The table lists 7 crystals that contain magnesium with their Poisson's ratio, elastic constant C12, elastic constant C11 and effective electron mass. All values were calculated with PBEsol in Quantum ESPRESSO.

| crystal | structure | Poisson's ratio | C12 (GPa) | C11 (GPa) | electron mass (mₑ) |
|---|---|---|---|---|---|
| MgZn3O4 | P-43m | 0.37 | 126.54 | 165 | 0.21 |
| Mg2TeS | P-4m2 | 0.36 | 28.39 | 71 | 0.25 |
| MgZnHgS3 | P3m1 | 0.36 | 50.19 | 95 | 0.13 |
| MgZrB2O6 | R-3 | 0.27 | 100.15 | 303 | 2.36 |
| Mg3CdO4 | Pm-3m | 0.26 | 102.41 | 255 | 0.25 |
| KMgAs | P4/nmm | 0.23 | 8.17 | 70 | 0.14 |
| MgTiO3 | cubic perovskite | 0.29 | 110.27 | 366 | 0.32 |

MgZrB2O6 has the largest effective electron mass in the table, 2.36 mₑ. MgZnHgS3 has the smallest, 0.13 mₑ. Crystals with a larger effective electron mass mostly have a higher elastic constant C11 as well. Mg2TeS and MgZn3O4 go against this. Mg2TeS has a larger effective electron mass (0.25 mₑ against 0.21 mₑ), yet its elastic constant C11 is lower (71 GPa against 165 GPa).